# Computed band gaps for a set of crystals of space group P-62m

We calculate the band gaps of 10 crystals of space group P-62m with LDA, using Quantum ESPRESSO, and collect the results in the table below. You start from structures that were already relaxed with PBEsol. You do not need a calculation for the mean atomic mass, since the formula already gives it.

| crystal | mean atomic mass (u) | band gap (eV) |
|---|---|---|
| Pt2Ge | 154.3 | 0.000 |
| Ta2CrN3 | 76.0 | 0.000 |
| Ni6Si2Ge | 53.4 | 0.000 |
| HfGaCo | 102.4 | 0.000 |
| Zr3Fe4Sb2 | 82.3 | 0.000 |
| KSe | 59.0 | 0.516 |
| NaSrAs | 61.8 | 0.777 |
| NaSrSb | 77.5 | 0.907 |
| NaSrP | 47.2 | 1.185 |
| Ba2H3NO6 | 32.3 | 2.502 |

Go down the group in NaSrP 1.185 eV, NaSrAs 0.777 eV, NaSrSb 0.907 eV, and the band gap changes direction along the way. In general, a higher mean atomic mass goes with a smaller band gap in this table. Compare NaSrSb and Ni6Si2Ge: the mean atomic mass is 77.5 u for NaSrSb and 53.4 u for Ni6Si2Ge, while the band gap is 0.907 eV and 0.000 eV. So NaSrSb has the higher mean atomic mass but a larger band gap.